Volume per atom, effective electron mass, formation energy and minimum direct gap in crystals of space group Fdd2

The volume per atom, effective electron mass, formation energy and minimum direct gap of 6 crystals of space group Fdd2 were calculated with PBEsol, using Quantum ESPRESSO, and are collected in the table.

\begin{tabular}{lrrrr}
\hline
crystal & volume per atom (Å³) & electron mass (mₑ) & formation energy (eV/atom) & minimum direct gap (eV) \\
\hline
Mn3O4 & 10.78 & 1.51 & -1.650 & 0.7 \\
Au2O3 & 13.17 & 0.92 & -0.115 & 1.2 \\
P2S5 & 24.54 & 0.63 & -0.080 & 1.5 \\
P2O5 & 13.01 & 0.55 & -2.045 & 5.5 \\
P2Se5 & 28.16 & 0.51 & 0.125 & 0.5 \\
Au2GeS3 & 21.44 & 0.36 & -0.099 & 0.8 \\
\hline
\end{tabular}

In most cases, the formation energy is higher where the volume per atom is larger. Comparing P2O5 with Mn3O4 gives a counterexample. The volume per atom of P2O5 (13.01 Å³) exceeds that of Mn3O4 (10.78 Å³), while the formation energy of P2O5 (−2.045 eV/atom) is lower than that of Mn3O4 (−1.650 eV/atom).